This table collects calculated energy above the bulk and layer spacing for 11 sheets that contain platinum. The method throughout is rev-vdW-DF2, and the program is VASP.

| crystal | form | energy above the bulk (J/m²) | layer spacing (Å) |
|---|---|---|---|
| PtSnP2Se6 | 2 layers | 0.259 | 6.819 |
| Pt2SnSe4S2 | 2 layers | 0.278 | 5.798 |
| PtSn2Se5S | 2 layers | 0.280 | 5.977 |
| PtSn2S6 | 2 layers | 0.315 | 5.661 |
| PdPt3S8 | 2 layers | 0.322 | 5.493 |
| TiPtTe2Se2 | 3 layers | 0.409 | 6.087 |
| Pt4Se7S | 2 layers | 0.438 | 5.157 |
| HfPt3Te4Se4 | 2 layers | 0.457 | 5.624 |
| ZnPtO2 | 2 layers | 0.493 | 6.218 |
| PtTeSe | 4 layers | 0.619 | 5.094 |
| PtTe | 3 layers | 0.633 | 6.745 |

The energy above the bulk ranges from 0.259 J/m² for PtSnP2Se6 to 0.633 J/m² for PtTe. No clear connection between the energy above the bulk and the layer spacing can be seen in these data. Of the crystals listed, 4 contain tin. Their mean energy above the bulk is 0.283 J/m², while that of the others is 0.482 J/m².